# A table of distance to the site's neighbours and density of states near the Fermi level for fluorine-doped crystals

I ran PBEsol calculations in the unnamed plane-wave code for 16 fluorine-doped crystals, and the table below gives the distance to the site's neighbours and density of states near the Fermi level that came out of them.

| crystal | crystal structure | defect | mean distance to neighbours (Å) | DOS within 0.4 eV of the Fermi level (states/eV per atom) |
|---|---|---|---|---|
| CuMoO4 | P-1 | F-doped, cell of 24 atoms | 2.02 | 0.289 |
| TiIrO4 | Cmmm | F-doped, cell of 24 atoms | 2.09 | 0.323 |
| Al2CuO4 | spinel | F-doped, cell of 28 atoms | 2.12 | 0.449 |
| BaRuO3 | P6_3/mmc | F-doped, cell of 30 atoms | 2.17 | 0.640 |
| Ba2Nb5O9 | P4/mmm | F-doped, cell of 32 atoms | 2.21 | 0.252 |
| SrNi4O8 | R-3m | F-doped, cell of 26 atoms | 2.22 | 0.537 |
| LiInO | P4/mmm | F-doped, cell of 24 atoms | 2.27 | 0.138 |
| Ti6CN5 | C2/m | F-doped, cell of 24 atoms | 2.27 | 0.408 |
| TiC | rock salt | F-doped, cell of 54 atoms | 2.27 | 0.200 |
| WC | WC type | F-doped, cell of 36 atoms | 2.28 | 0.193 |
| Ti2CN | R-3m | F-doped, cell of 28 atoms | 2.28 | 0.327 |
| Nb4O5 | P4_2/nmc | F-doped, cell of 36 atoms | 2.28 | 0.279 |
| Ti2BrN | P-6m2 | F-doped, −1% biaxial strain in the (0001) plane, cell of 36 atoms | 2.32 | 0.613 |
| Hf2Ta3NbC6 | Pm | F-doped, cell of 24 atoms | 2.42 | 0.287 |
| Zr3NbN4 | Cmmm | F-doped, cell of 32 atoms | 2.43 | 0.366 |
| AcH2 | fluorite | F-doped, cell of 48 atoms | 2.57 | 0.292 |

In this set of crystals, knowing the density of states near the Fermi level tells you little about the distance to the site's neighbours.